**Crystals of four elements: calculated Fermi velocity and volume per atom**

The table below lists the Fermi velocity and volume per atom of 9 crystals of four elements, which I calculated with PBE in SIESTA 5.4.2.

<table>
<tr><th>crystal</th><th>structure</th><th>mean Fermi velocity (×10⁵ m/s)</th><th>volume per atom (Å³)</th></tr>
<tr><td>ZrTaCN</td><td>P4/mmm</td><td>8.83</td><td>11.8</td></tr>
<tr><td>MgAgAuSn</td><td>F-43m</td><td>8.80</td><td>20.1</td></tr>
<tr><td>NiAuPdSn</td><td>P3m1</td><td>4.68</td><td>18.8</td></tr>
<tr><td>WMoSiC</td><td>P3m1</td><td>4.30</td><td>12.7</td></tr>
<tr><td>TaAlCoIr</td><td>P4mm</td><td>4.25</td><td>14.0</td></tr>
<tr><td>FeNiPtW</td><td>P4mm</td><td>3.25</td><td>13.7</td></tr>
<tr><td>WMoCO</td><td>P3m1</td><td>2.97</td><td>12.3</td></tr>
<tr><td>CaCoSO</td><td>Pmmm</td><td>2.96</td><td>16.5</td></tr>
<tr><td>YVCoAg</td><td>Amm2</td><td>1.95</td><td>19.3</td></tr>
</table>

I find the largest volume per atom for MgAgAuSn, 20.1 Å³, and the smallest volume per atom for ZrTaCN, 11.8 Å³. There is no consistent pattern linking Fermi velocity to volume per atom among these entries. With values of 2.97 ×10⁵ m/s and 2.96 ×10⁵ m/s, WMoCO and CaCoSO are almost equal in Fermi velocity, yet their volume per atom differs clearly: 12.3 Å³ against 16.5 Å³. The 3 crystals that contain carbon have a mean volume per atom of 12.3 Å³. For the others the mean is 17.1 Å³.